The table below lists the density and net spin moment per atom of 12 crystals of space group Immm, all calculated with PBEsol in GPAW.

| crystal | density (g/cm³) | net moment per atom (μB) |
|---|---|---|
| Ti3TaO8 | 5.8 | 0.043 |
| Al4Mo | 3.8 | 0.082 |
| VSn3O8 | 6.4 | 0.083 |
| Ti3VO8 | 4.4 | 0.083 |
| NbVSn2O8 | 6.1 | 0.160 |
| Fe2MoB4 | 7.3 | 0.196 |
| CrMoB4 | 6.5 | 0.239 |
| Ti2CrN3 | 5.8 | 0.313 |
| BaY2FeO5 | 6.2 | 0.346 |
| Rb2VAsP | 4.0 | 0.408 |
| CrGe2Se3 | 6.0 | 0.667 |
| ScMn2S3 | 4.2 | 1.452 |

Whatever the net spin moment per atom, the density seems to go its own way in this table. The net spin moment per atom barely differs between Al4Mo (0.082 μB) and VSn3O8 (0.083 μB), but the density clearly does, at 3.8 g/cm³ and 6.4 g/cm³.